Listed here are 8 sheets that contain oxygen together with their effective electron mass, mean nearest-neighbour distance and effective hole mass, each obtained from an rVV10 calculation in the unnamed plane-wave code.

| crystal | form | electron mass (mₑ) | mean nearest-neighbour distance (Å) | hole mass (mₑ) |
|---|---|---|---|---|
| Tl2O | 2 layers | 0.15 | 2.5774 | 0.38 |
| ZnPbO2 | 2 layers | 0.37 | 2.1238 | 0.57 |
| CrClO | 2 layers | 1.10 | 2.1108 | 0.74 |
| WMoO6 | single layer | 0.53 | 1.7906 | 1.22 |
| PbSeO3 | 2 layers | 0.56 | 1.8720 | 3.38 |
| CaCl2O4 | 2 layers | 0.69 | 1.7278 | 4.57 |
| V2MoO8 | single layer | 0.99 | 1.7299 | 6.60 |
| CoMoTeO6 | 2 layers | 4.96 | 1.8757 | 8.37 |

At 2.5774 Å, the mean nearest-neighbour distance of Tl2O is the largest listed, whereas that of CaCl2O4, at 1.7278 Å, is the smallest. On the whole, the mean nearest-neighbour distance runs against the effective hole mass. Where the effective hole mass is larger, the mean nearest-neighbour distance is usually smaller. Among the crystals that break the pattern are CoMoTeO6 and WMoO6, where a larger effective hole mass for CoMoTeO6 (8.37 mₑ against 1.22 mₑ) goes with a larger mean nearest-neighbour distance (1.8757 Å against 1.7906 Å).